A table of bulk modulus, Poisson's ratio and transverse speed of sound for crystals of space group C2

Here we look at 14 crystals of space group C2. For each of them the table gives the bulk modulus, Poisson's ratio and transverse speed of sound, calculated with SevenNet-l3i5 in SevenNet 0.13.0.

| crystal | bulk modulus (GPa) | Poisson's ratio | transverse speed of sound (km/s) |
|---|---|---|---|
| Si3Ge3N8 | 211.26 | 0.2628 | 5.076 |
| SiC3O8 | 75.06 | 0.1272 | 5.052 |
| Li4ZrTiO6 | 108.74 | 0.2696 | 3.970 |
| Zr2HfTiN4 | 260.08 | 0.2913 | 3.888 |
| TaNbCN | 321.10 | 0.3106 | 3.568 |
| HfNbCN | 252.46 | 0.2769 | 3.542 |
| ScInSiGeO7 | 138.63 | 0.3290 | 3.469 |
| Sc4SeS2O3 | 98.30 | 0.3497 | 2.970 |
| LaYTa2O8 | 135.26 | 0.3092 | 2.818 |
| Zn2Ge2AsP3 | 69.21 | 0.3201 | 2.553 |
| Zn4Si3GeAs8 | 58.94 | 0.3423 | 2.118 |
| Ga2NiSe2S2 | 37.82 | 0.2999 | 1.976 |
| Si4Se7S | 18.26 | 0.2056 | 1.934 |
| Cd2Si2Sb3As | 42.95 | 0.3542 | 1.657 |

If we compare the transverse speed of sound with the bulk modulus, we see a general tendency for a higher transverse speed of sound to come with a higher bulk modulus. SiC3O8 and HfNbCN are one example that goes against this tendency. SiC3O8 has the higher transverse speed of sound (5.052 km/s against 3.542 km/s), but its bulk modulus is lower: 75.06 GPa against 252.46 GPa.